**Computed net spin moment per atom and density of states near the Fermi level of crystals of space group P4/mmm**

Using PBEsol within CP2K, we calculated the net spin moment per atom and density of states near the Fermi level of 16 crystals of space group P4/mmm. The results are collected in the table. The crystal structures were relaxed beforehand with PBE. The mean atomic mass is fixed by the chemical formula and therefore does not depend on the calculations.

| crystal | net moment per atom (μB) | DOS within 0.2 eV of the Fermi level (states/eV per atom) | mean atomic mass (u) |
|---|---|---|---|
| Mn2CoPd | 2.28 | 0.5 | 68.81 |
| MnFe2Pt3 | 1.85 | 0.7 | 125.31 |
| FeCo7 | 1.79 | 1.0 | 58.55 |
| SrFeO2 | 0.80 | 0.5 | 43.87 |
| MgFeO2 | 0.76 | 0.4 | 28.04 |
| SrCaFe2O6 | 0.70 | 0.2 | 33.54 |
| AlNi6Ru | 0.49 | 1.0 | 60.03 |
| Y2TiMnO6 | 0.28 | 0.3 | 37.66 |
| ScCo2CuS4 | 0.19 | 0.7 | 44.33 |
| Na5NiSO2 | 0.11 | 0.6 | 26.41 |
| Y2TiCoO6 | 0.07 | 0.2 | 38.06 |
| Y2TiNiO6 | 0.05 | 0.2 | 38.04 |
| SrCaRu2O6 | 0.00 | 1.0 | 42.58 |
| Ba2MoPbO6 | 0.00 | 0.4 | 67.38 |
| La2AlFeSe6 | 0.00 | 1.0 | 83.45 |
| ZrCrRu2 | 0.00 | 1.9 | 86.34 |

Crystals that contain manganese, 3 in number, show a mean net spin moment per atom of 1.47 μB, whereas the others show a mean of 0.38 μB. For the crystals listed, the net spin moment per atom shows no evident dependence on the density of states near the Fermi level.